### Computed densities of states near the Fermi level for crystals of space group C2

For 8 crystals of space group C2, I calculated the densities of states near the Fermi level with PBE as implemented in CP2K. The results are collected in the following table. I took the geometries from a prior relaxation with PBEsol. The mean atomic mass in the table is not a result of the calculations but follows directly from the chemical formula.

\begin{tabular}{lrr}
\hline
crystal & mean atomic mass (u) & DOS within 0.2 eV of the Fermi level (states/eV per atom) \\
\hline
AuPtSn6Bi2 & 152.2 & 0.42 \\
AgAuSn6Bi2 & 143.5 & 0.46 \\
NiAuSn6Bi2 & 138.6 & 0.45 \\
TaSiGe & 93.9 & 0.39 \\
TiWSi2Ge2 & 72.2 & 0.40 \\
TaNb2CN2 & 67.8 & 0.42 \\
TiMoSi2Ge2 & 57.5 & 0.45 \\
Fe3Ni3C2 & 46.0 & 0.72 \\
\hline
\end{tabular}

The mean atomic masses show no clear dependence on the densities of states near the Fermi level in this table. Fe3Ni3C2 has the highest density of states near the Fermi level in the table, at 0.72 states/eV per atom, while the lowest density of states near the Fermi level, 0.39 states/eV per atom, belongs to TaSiGe.